# Results for crystals of space group R-3: elastic constant C33 and elastic constant C11

We computed elastic constant C33 and elastic constant C11 with SevenNet-l3i5 in SevenNet for 16 crystals of space group R-3, and the table gives the results.

| crystal | C33 (GPa) | C11 (GPa) |
|---|---|---|
| InSbF6 | 27 | 23.1 |
| ZnGeH6 | 50 | 41.5 |
| NiMo6Te8 | 124 | 47.1 |
| La3Pd2 | 45 | 51.5 |
| Li2TaNbSe6 | 92 | 69.5 |
| Al3GaSe6 | 71 | 106.3 |
| Zr3Hf3AlPb | 119 | 130.9 |
| Al3GaS6 | 114 | 146.2 |
| MgRuO3 | 196 | 210.7 |
| HfZnO3 | 181 | 260.9 |
| La2LuAlO6 | 251 | 271.0 |
| Lu3GaO6 | 213 | 274.3 |
| Lu3AlO6 | 221 | 292.0 |
| Sc4Ti3O12 | 195 | 339.7 |
| ScAl3O6 | 303 | 391.6 |
| Al3GaO6 | 310 | 394.7 |

If you compare crystals two at a time, the one with the higher elastic constant C11 mostly also has the higher elastic constant C33. Look at Al3GaSe6 and NiMo6Te8 to see that the rule is not strict: Al3GaSe6 has a higher elastic constant C11 (106.3 GPa against 47.1 GPa), but a lower elastic constant C33 (71 GPa against 124 GPa).

The same thing happens with Sc4Ti3O12 and La2LuAlO6. Here Sc4Ti3O12 has the higher elastic constant C11, 339.7 GPa against 271.0 GPa, yet its elastic constant C33 is lower: 195 GPa for Sc4Ti3O12 and 251 GPa for La2LuAlO6. Averaged over the 8 crystals that contain oxygen, the elastic constant C33 is 234 GPa, compared with 80 GPa for the rest. At one end of the elastic constant C33 range we find Al3GaO6 with 310 GPa, and at the other end InSbF6 with 27 GPa.